### Computed density, maximum zone-centre phonon frequency without LO shift and band gap of crystals that contain bromine

For this part of the report, 11 crystals that contain bromine were calculated with rev-vdW-DF2 in VASP, and their density, maximum zone-centre phonon frequency without LO shift and band gap are given in the table.

```
crystal             density (g/cm³)  max. phonon at Γ, no LO shift (cm⁻¹)  band gap (eV)
CrCoS2Br2 (P2_1/m)             4.46                                380.61          0.000
Cr2Br3Cl3 (R3)                 3.87                                332.16          1.416
LiBr (I4/mmm)                  2.98                                257.87          4.440
CrBr2 (rutile)                 4.58                                227.33          0.000
FeBr2 (rutile)                 4.91                                193.00          0.000
CoBr2 (CdI2 type)              5.11                                187.24          0.000
MnBr2 (rutile)                 4.46                                186.08          0.934
KSn2AsBr2 (P-6m2)              4.58                                159.05          0.000
CuBr2 (CdI2 type)              5.32                                158.95          0.000
CdPbBr4 (P2/m)                 5.51                                145.82          2.565
PbBr2 (Cmce)                   5.62                                143.97          2.385
```

Crystals with a higher density tended to have a lower maximum zone-centre phonon frequency without LO shift. An exception to this was CrCoS2Br2: its density (4.46 g/cm³) was higher than that of LiBr (2.98 g/cm³), but its maximum zone-centre phonon frequency without LO shift (380.61 cm⁻¹) was higher than that of LiBr (257.87 cm⁻¹). CrCoS2Br2 came out with the highest maximum zone-centre phonon frequency without LO shift, 380.61 cm⁻¹, and PbBr2 with the lowest maximum zone-centre phonon frequency without LO shift, 143.97 cm⁻¹.